Crystals that contain hafnium, with calculated densities of states near the Fermi level

Calculated data: densities of states near the Fermi level of 13 crystals that contain hafnium. Method: r2SCAN. Program: VASP 6.6.1. Relaxation of the structures was done earlier, with PBEsol. Mean atomic mass does not depend on the calculations. The formula fixes it.

```
crystal     structure  DOS within 0.2 eV of the Fermi level (states/eV per atom)  mean atomic mass (u)
Hf4Tl3         P6/mmm                                                       0.26                 189.6
Hf3C2N         I4/mmm                                                       0.18                  95.6
HfMnSi2        Pmn2_1                                                       0.62                  72.4
SrHf3O6        P4/mmm                                                       0.50                  71.9
HfTiSi2Ge2       F222                                                       0.32                  71.3
ZrHfNbN3         I4mm                                                       0.34                  67.4
HfTiSi3Ge          C2                                                       0.32                  63.9
HfTiN2         P4/nmm                                                       0.37                  63.6
HfV2PbO6        Fm-3m                                                       0.58                  58.4
HfSiCN            R3m                                                       0.24                  58.1
ZrHfVS6          P3m1                                                       0.50                  57.0
HfCr2N3        I4/mmm                                                       0.21                  54.1
HfV2N3         I4/mmm                                                       0.57                  53.7
```

In this table, mean atomic mass and density of states near the Fermi level show no clear relation. HfSiCN and ZrHfVS6 have nearly the same mean atomic mass, 58.1 u and 57.0 u. Their density of states near the Fermi level differs clearly: 0.24 states/eV per atom for HfSiCN, 0.50 states/eV per atom for ZrHfVS6. The highest density of states near the Fermi level is that of HfMnSi2, at 0.62 states/eV per atom. The lowest density of states near the Fermi level is that of Hf3C2N, at 0.18 states/eV per atom. The mean density of states near the Fermi level is 0.55 states/eV per atom over the 3 crystals that contain vanadium. Over the others it is 0.34 states/eV per atom.